**Results: band gap and net spin moment per atom for sheets that contain chromium**

For 11 sheets that contain chromium I calculated the band gap and net spin moment per atom with PBEsol, using FLEUR MaX-R8.1. The results are in the table.

```
crystal    band gap (eV)  net moment per atom (μB)
CrFeBr6            0.446                      0.25
CrGaBr6            1.608                      0.38
CrGaS2I2           0.441                      0.50
CrGaS2Br2          0.365                      0.50
CrS2               0.000                      0.68
CrSe2              0.000                      0.71
CrI3               1.281                      0.75
CrCl3              1.766                      0.75
CrBr3              1.550                      0.75
CrTe2              0.000                      0.79
CrClO              0.641                      1.00
```

The net spin moment per atom and the band gap do not appear to be related in any clear way here.